Calculated band gap on the k-point mesh and maximum atomic spin moment of crystals of space group C2/c

For 8 crystals of space group C2/c, band gap on the k-point mesh and maximum atomic spin moment were calculated with r2SCAN, using VASP 6.6.1. Atomic positions and cells were first relaxed with PBE+U. A gap below 0.1 eV counts as zero. Mean atomic mass is fixed by the formula, so it is not a result of these calculations.

| crystal | mean atomic mass (u) | gap on the k-point mesh (eV) | max. spin moment of an atom (μB) |
|---|---|---|---|
| LiCrF4 | 22 | 3.0 | 2.88 |
| K3MnSn2O7 | 40 | 1.7 | 3.63 |
| VTlPO4 | 50 | 1.6 | 2.62 |
| CoBiO2F2 | 56 | 1.1 | 3.06 |
| Mn2AlF9 | 26 | 0.9 | 3.81 |
| VSeO4F | 30 | 0.7 | 1.84 |
| FeRhF5 | 36 | 0.2 | 3.77 |
| CaCrSiO5 | 25 | 0.0 | 2.18 |

Between the maximum atomic spin moment and the band gap on the k-point mesh of these crystals no clear connection appears. The largest maximum atomic spin moment belongs to Mn2AlF9 (3.81 μB), the smallest to VSeO4F (1.84 μB).